The 10 crystals that contain zinc in the table are listed with their mean nearest-neighbour distance, density and band gap. These were obtained from calculations with PBE in SIESTA 5.4.2. Unlike the other columns, the mean atomic mass is fixed by the chemical formula.

| crystal | structure | mean nearest-neighbour distance (Å) | density (g/cm³) | band gap (eV) | mean atomic mass (u) |
|---|---|---|---|---|---|
| MgZnO2 | P4/mmm | 2.149 | 5.1 | 1.524 | 30.4 |
| ZnCdSeS | Pmm2 | 2.476 | 4.8 | 1.018 | 72.2 |
| Mg3ZnSe4 | R-3m | 2.745 | 4.5 | 1.001 | 56.8 |
| MgZn5Cd2Te8 | P3m1 | 2.737 | 5.1 | 0.923 | 99.8 |
| MgZnSnO4 | Imma | 2.050 | 5.4 | 0.790 | 38.9 |
| Zn3Cd3P4 | P-42m | 2.558 | 5.0 | 0.000 | 65.7 |
| Zn2CoMo | P4/mmm | 2.620 | 8.6 | 0.000 | 71.4 |
| ZnCuO2 | R3m | 1.970 | 5.5 | 0.000 | 40.2 |
| CaZn9Co2 | P6/mmm | 2.525 | 7.1 | 0.000 | 62.2 |
| Lu2Zn17 | R-3m | 2.582 | 8.4 | 0.000 | 76.9 |

The 4 crystals that contain magnesium have a mean band gap of 1.059 eV. The others have a mean of 0.170 eV. Crystals with a larger band gap mostly have a lower density. Compare MgZnSnO4 with Zn3Cd3P4: the band gap is 0.790 eV and 0.000 eV, so MgZnSnO4 has the larger band gap. The density of MgZnSnO4 (5.4 g/cm³) is nevertheless higher than that of Zn3Cd3P4 (5.0 g/cm³).

The calculations leave open whether each of these crystals can be made. Some have so far only been described on paper.